# Calculated Poisson's ratio, Grüneisen parameter and basal-plane thermal expansion coefficient at 300 K of crystals that contain nitrogen

For 9 crystals that contain nitrogen, the Poisson's ratio, Grüneisen parameter and basal-plane thermal expansion coefficient at 300 K come from calculations with PBEsol in VASP. The table collects them.

<table>
<tr><th>crystal</th><th>Poisson's ratio</th><th>Grüneisen parameter at 300 K</th><th>basal-plane thermal expansion coefficient at 300 K (×10⁻⁶/K)</th></tr>
<tr><td>TiSiN2 (R-3m)</td><td>0.164</td><td>1.6</td><td>7</td></tr>
<tr><td>Sc3AlN4 (I4/mmm)</td><td>0.199</td><td>2.5</td><td>15</td></tr>
<tr><td>NbN (I4_1md)</td><td>0.210</td><td>1.5</td><td>4</td></tr>
<tr><td>SrZn2N2 (P-3m1)</td><td>0.224</td><td>1.6</td><td>11</td></tr>
<tr><td>AlB2N3 (P3m1)</td><td>0.229</td><td>1.0</td><td>4</td></tr>
<tr><td>Ga2InN3 (P3m1)</td><td>0.290</td><td>0.8</td><td>5</td></tr>
<tr><td>Al3P2N (P3m1)</td><td>0.299</td><td>0.9</td><td>10</td></tr>
<tr><td>AlIn2N3 (P3m1)</td><td>0.315</td><td>0.7</td><td>4</td></tr>
<tr><td>YScN2 (P3m1)</td><td>0.339</td><td>1.1</td><td>8</td></tr>
</table>

The Grüneisen parameter and the Poisson's ratio tend to move in opposite directions. A larger Grüneisen parameter usually comes with a lower Poisson's ratio. Compare YScN2 with Ga2InN3. The Grüneisen parameter is 1.1 for YScN2 and 0.8 for Ga2InN3. The Poisson's ratio is 0.339 for YScN2 and 0.290 for Ga2InN3, so it is higher for the crystal with the larger Grüneisen parameter. The Poisson's ratio ranges from 0.164 for TiSiN2 to 0.339 for YScN2.